Bulk modulus and Debye temperature of crystals that contain indium

The table lists the bulk modulus and Debye temperature of 12 crystals that contain indium. All values were calculated with SG4 in VASP.

```
crystal             bulk modulus (GPa)  elastic Debye temperature (K)
Ga2In5N7 (R3m)                  144.46                          399.3
AlIn3O4 (Amm2)                   95.21                          269.7
InCu2BSe4 (I-4)                  78.51                          275.5
Ga2In5As7 (R3m)                  58.87                          247.7
Ga3InSb4 (P-43m)                 49.14                          224.4
In2SbAs (P-4m2)                  48.76                          207.1
In2SbAs (Pmn2_1)                 48.67                          208.4
In2SbAs (Pmm2)                   48.63                          208.3
InCdAsTe (R3m)                   47.41                          189.6
Ga2In5Sb7 (R3m)                  44.79                          198.1
InSb (zinc blende)               42.98                          191.5
In4GeSb2Te (I-42m)               42.53                          190.6
```

The highest Debye temperature in the table belongs to Ga2In5N7 (399.3 K). The lowest Debye temperature belongs to InCdAsTe (189.6 K). In most cases, a higher bulk modulus goes with a higher Debye temperature. An exception is InCdAsTe. Its bulk modulus of 47.41 GPa is higher than the 42.98 GPa of InSb. Its Debye temperature of 189.6 K is lower than the 191.5 K of InSb. The mean Debye temperature is 204.1 K among the 7 crystals that contain antimony and 276.4 K among the remaining ones.